### Crystals of two elements: maximum zone-centre phonon frequency without LO shift and Fermi velocity

Here, 10 crystals of two elements are listed with their maximum zone-centre phonon frequency without LO shift and Fermi velocity. Each value was computed with AM05 in Quantum ESPRESSO.

```
crystal,structure,"max. phonon at Γ, no LO shift (cm⁻¹)",mean Fermi velocity (×10⁵ m/s)
CdTe,rock salt,82.82,5.931
BiTe,rock salt,99.68,12.134
InPt3,Cu3Au type,190.90,3.899
YMg,CsCl type,229.08,2.894
Mg3In,Cu3Au type,246.03,10.529
MgRh,CsCl type,288.24,5.854
HfN,rock salt,500.21,10.945
Ti2N,CdI2 type,594.18,2.085
LaH2,fluorite,953.36,5.205
YH2,fluorite,1109.67,6.375
```

There is no obvious pattern linking the Fermi velocity to the maximum zone-centre phonon frequency without LO shift in these data. The mean Fermi velocity differs between two groups. It is 9.670 ×10⁵ m/s for the 3 crystals that have the rock-salt structure. It is 5.263 ×10⁵ m/s for the others. Of all crystals in the table, BiTe has the highest Fermi velocity, at 12.134 ×10⁵ m/s. Ti2N has the lowest Fermi velocity, at 2.085 ×10⁵ m/s.